Elemental crystals and their calculated elastic constant C11, elastic constant C12 and elastic constant C44

Calculated values of the elastic constant C11, elastic constant C12 and elastic constant C44 are reported for 11 elemental crystals. SIESTA was used throughout, with vdW-DF-cx as the method.

| crystal | structure | C11 (GPa) | C12 (GPa) | C44 (GPa) |
|---|---|---|---|---|
| Ir | fcc | 593.2 | 263 | 275.7 |
| Ag | bcc | 107.2 | 114 | 72.9 |
| Au | fcc | 213.5 | 177 | 63.8 |
| Sn | P6_3/mmc | 72.7 | 29 | 17.0 |
| Co | fcc | 312.9 | 197 | 169.3 |
| Ti | bcc | 106.8 | 122 | 44.9 |
| Cu | fcc | 217.5 | 151 | 104.5 |
| In | bcc | 38.2 | 38 | 8.7 |
| Si | P6_3/mmc | 175.5 | 52 | 44.6 |
| Au | bcc | 162.3 | 162 | 76.5 |
| W | bcc | 551.0 | 220 | 155.6 |

The lowest elastic constant C11 is obtained for In, with 38.2 GPa, and the highest for Ir, with 593.2 GPa. On the whole, crystals with a higher elastic constant C11 are found to have a higher elastic constant C12. An exception is found for Si and Ti. The elastic constant C11 of Si is higher (175.5 GPa against 106.8 GPa), yet its elastic constant C12 is lower (52 GPa against 122 GPa).